Films with (010) faces that contain tellurium: surface energy and band gap

The values in this table are calculated surface energy and band gap for 15 films with (010) faces that contain tellurium, obtained with PBE as implemented in CP2K 2026.2.

| crystal | crystal structure | film | surface energy (J/m²) | band gap (eV) |
|---|---|---|---|---|
| ZnHg2Te3(010) | Imm2 | 13.7 Å | 0.11 | 0.7 |
| Pt2TeSe2S(010) | Cm | 5.7 Å | 0.79 | 0.0 |
| InCuTe2(010) | C2/m | 6.2 Å | 0.32 | 0.0 |
| Ge2TeS(010) | Cm | 8.1 Å | 0.23 | 1.0 |
| Sb2Te2Se(010) | Cm | 8.4 Å | 0.25 | 0.9 |
| Ge5Te4S(010) | Cm | 6.2 Å | 0.33 | 0.7 |
| Ta2NbTe6(010) | Cm | 3.6 Å | 0.39 | 0.0 |
| Zn5Te2SeS2(010) | Imm2 | 4.1 Å | 0.22 | 1.8 |
| Sb4Te5Se(010) | Cm | 6.3 Å | 0.27 | 0.5 |
| Pb5TeS4(010) | C2/m | 4.3 Å | 0.19 | 1.6 |
| NbTe2(010) | C2/m | 3.6 Å | 0.40 | 0.0 |
| Sc2GeTe3Se(010) | Imm2 | 8.8 Å | 0.31 | 0.5 |
| AlAgTeSe(010) | Cc | 8.8 Å | 0.27 | 1.6 |
| ZnCdHgTe3(010) | Imm2 | 11.4 Å | 0.18 | 1.1 |
| ZrTe(010) | Pnma | 3.8 Å | 0.73 | 0.0 |

A larger band gap is, as a rule, accompanied by a lower surface energy. AlAgTeSe(010) departs from this pattern relative to ZnHg2Te3(010). Its band gap is larger, 1.6 eV against 0.7 eV, while its surface energy is higher, 0.27 J/m² against 0.11 J/m². Of all entries, Pt2TeSe2S(010) has the highest surface energy (0.79 J/m²) and ZnHg2Te3(010) the lowest (0.11 J/m²). The 3 crystals that contain zinc have a mean surface energy of 0.17 J/m², the others one of 0.37 J/m².